The table lists band gap and effective electron mass for 6 crystals that contain lead, calculated at the LAK level with VASP 6.6.1. Before these calculations, each structure was relaxed with PBE. The mean atomic mass is not a calculated result but follows from the formula.

| crystal | mean atomic mass (u) | band gap (eV) | electron mass (mₑ) |
|---|---|---|---|
| Sr2HfPbO6 (P4/mmm) | 65.7 | 1.1 | 0.2 |
| Cs2SnPbBr3Cl3 (Pm) | 93.8 | 1.9 | 0.3 |
| Si2PbN4 (I-42d) | 45.6 | 1.3 | 0.3 |
| HfAl2PbO6 (P4/mmm) | 53.6 | 2.7 | 0.6 |
| BaZr2PbO6 (P4/mmm) | 62.3 | 3.8 | 0.9 |
| SrPbS2O6 (Pm) | 45.5 | 4.2 | 1.1 |

Crystals with a larger effective electron mass mostly have a larger band gap as well. SrPbS2O6 has the largest band gap (4.2 eV), Sr2HfPbO6 the smallest (1.1 eV).